**Aluminium-doped crystals: change in volume per atom, maximum gap near the Fermi level and substitution energy**

The table below lists the change in volume per atom, maximum gap near the Fermi level and substitution energy of 9 aluminium-doped crystals. All values were calculated with PBE in Quantum ESPRESSO.

```
crystal,crystal structure,defect,change in volume (%),max. gap near the Fermi level (eV),substitution energy (eV)
GeSiC2,R3m,"Al-doped, cell of 28 atoms",0.91,0.218,0.200
Si3Sn,R3m,"Al-doped, cell of 28 atoms",0.58,0.241,0.131
Ga2InN3,P3m1,"Al-doped, cell of 36 atoms",-2.49,0.639,-3.533
MgZnCd2Te4,I-4,"Al-doped, cell of 32 atoms",-0.23,0.975,0.859
GeSnO4,P2/c,"Al-doped, cell of 24 atoms",0.03,1.461,-1.698
SiC,P6_3mc,"Al-doped, cell of 32 atoms",1.01,2.051,1.617
Si3GeO8,Cmmm,"Al-doped, cell of 24 atoms",1.83,3.596,0.792
Si3N4,P6_3/m,"Al-doped, cell of 28 atoms",1.67,4.196,1.327
KMgF3,cubic perovskite,"Al-doped, cell of 35 atoms",2.02,6.614,3.606
```

I found that a larger change in volume per atom usually went together with a higher substitution energy. An exception to this was Al-doped GeSiC2: its change in volume per atom (0.91 %) was larger than that of Al-doped MgZnCd2Te4 (-0.23 %), but its substitution energy (0.200 eV) was lower than that of Al-doped MgZnCd2Te4 (0.859 eV). Of all the crystals in the table, Al-doped KMgF3 had the largest change in volume per atom (2.02 %), and Al-doped Ga2InN3 had the smallest change in volume per atom (-2.49 %). The 5 crystals that contain silicon had a mean change in volume per atom of 1.20 %, while the mean for the remaining crystals was -0.17 %. The defects were neutral, and their energies were taken for atoms exchanged with the pure elements.